Transverse speed of sound, longitudinal speed of sound, Young's modulus and formation energy calculated for crystals that contain gallium

The table below lists the transverse speed of sound, longitudinal speed of sound, Young's modulus and formation energy of 8 crystals that contain gallium. All values were calculated with MACE-MPA-0 in MACE.

| crystal | structure | transverse speed of sound (km/s) | longitudinal speed of sound (km/s) | Young's modulus (GPa) | formation energy (eV/atom) |
|---|---|---|---|---|---|
| GaIn2Te3 | Immm | 1.66 | 3.14 | 46.51 | −0.2947 |
| GaCuTeSe | P4/mmm | 2.01 | 3.70 | 69.38 | −0.1630 |
| GaIn2AsP2 | Cm | 2.47 | 4.67 | 75.32 | −0.2733 |
| AlGa2InCu2O8 | Pm | 2.70 | 6.17 | 113.87 | −1.6691 |
| Mn4AlGaC2 | P-6m2 | 3.60 | 6.02 | 204.88 | −0.2180 |
| ScGaO3 | R3c | 3.90 | 7.38 | 196.33 | −2.8042 |
| Mg2Al3GaO8 | Cm | 4.02 | 8.19 | 162.96 | −2.7353 |
| ScGaSi2O7 | C2 | 4.22 | 7.98 | 177.28 | −2.8915 |

At the upper end of the formation energy values is GaCuTeSe, with −0.1630 eV/atom. At the lower end is ScGaSi2O7, with −2.8915 eV/atom. In most cases, a higher formation energy goes together with a lower longitudinal speed of sound. Compare Mn4AlGaC2 and GaIn2Te3: the formation energy is higher for Mn4AlGaC2 (−0.2180 eV/atom as opposed to −0.2947 eV/atom), yet the longitudinal speed of sound of Mn4AlGaC2 is higher, at 6.02 km/s against 3.14 km/s. Of the crystals in the table, 4 contain oxygen. Their mean formation energy is −2.5250 eV/atom, while the remaining crystals average −0.2373 eV/atom.